**Electron affinity, band gap and surface energy of films with (010) faces**

Calculations with PBE, run in SIESTA, supplied the electron affinity, band gap and surface energy of the 11 films with (010) faces collected in the table below.

| crystal | crystal structure | film | electron affinity (eV) | band gap (eV) | surface energy (J/m²) |
|---|---|---|---|---|---|
| AlGaIn3Sb3N2(010) | Cm | 8.0 Å | 4.10 | 0.398 | 0.250 |
| Ag2Te(010) | P2_1/c | 4.5 Å | 3.72 | 0.545 | 0.299 |
| Ga2InSb3(010) | Imm2 | 20.2 Å | 4.04 | 0.311 | 0.451 |
| CsRbLu2Se4(010) | C2/m | 10.4 Å | 1.96 | 1.820 | 0.498 |
| ScTaO4(010) | C2/c | 10.8 Å | 2.65 | 3.586 | 1.026 |
| Ba2LaNbO6(010) | C2/m | 9.2 Å | 2.48 | 2.291 | 1.116 |
| Ba2LaTaO6(010) | C2/m | 9.1 Å | 2.39 | 2.271 | 1.200 |
| Sr2HfO4(010) | Pbam | 5.2 Å | 0.93 | 2.764 | 1.248 |
| HfSiO4(010) | Cmmm | 9.8 Å | 5.67 | 1.034 | 1.439 |
| ZrO2(010) | P2_1/c | 5.2 Å | 1.18 | 2.511 | 2.223 |
| HfO2(010) | P2_1/c | 10.4 Å | 1.32 | 2.148 | 2.549 |

The largest band gap in the table belongs to ScTaO4(010), at 3.586 eV, while Ga2InSb3(010) sits at the other end with 0.311 eV. Broadly speaking, a larger band gap goes hand in hand with a smaller electron affinity in this table.

Not every crystal follows suit. Although ScTaO4(010) exceeds HfO2(010) in band gap, with 3.586 eV against 2.148 eV, its electron affinity of 2.65 eV is larger than that of HfO2(010), which is 1.32 eV. A second exception involves Ba2LaNbO6(010) and CsRbLu2Se4(010): Ba2LaNbO6(010) has the larger band gap, 2.291 eV against 1.820 eV, yet its electron affinity is larger, at 2.48 eV compared with 1.96 eV for CsRbLu2Se4(010). Taken as a group, the 7 crystals that contain oxygen reach an average band gap of 2.372 eV, whereas the rest average 0.769 eV.